## Values of effective hole mass and band gap obtained for crystals of 5 elements

The table below lists the effective hole mass and band gap of 10 crystals of 5 elements, as calculated with GLLB-SC in GPAW. Prior to these calculations, PBE had been used to relax the crystal structures.

| crystal | hole mass (mₑ) | band gap (eV) |
|---|---|---|
| KPbCO3F (P-6m2) | 0.80 | 5.979 |
| NaLiTaNbO6 (R3) | 4.33 | 5.634 |
| NaZrTiBiO6 (Cm) | 1.77 | 4.928 |
| MgZn4CdSe2S4 (C222) | 0.43 | 2.896 |
| MgZn2CdSe2S2 (Cmm2) | 0.46 | 2.731 |
| Li2CuTeS3I (Cm) | 0.68 | 2.180 |
| Mg3Zn2CdHg2Te8 (C2) | 0.28 | 1.809 |
| MgZn2Cd3Hg2Te8 (C2) | 0.17 | 1.084 |
| MgSnPb4Se5S (Pm) | 0.15 | 0.595 |
| MgSnPb4Se4S2 (P2/m) | 0.11 | 0.461 |

- The band gap and the effective hole mass generally rose together: a larger band gap mostly went with a larger effective hole mass.
- One exception was MgZn4CdSe2S4, whose band gap of 2.896 eV was larger than the 2.180 eV of Li2CuTeS3I, while its effective hole mass, 0.43 mₑ, was smaller than that of Li2CuTeS3I, 0.68 mₑ.
- Averaged over the 3 crystals that contain oxygen, the band gap was 5.514 eV, and over the remaining ones 1.679 eV.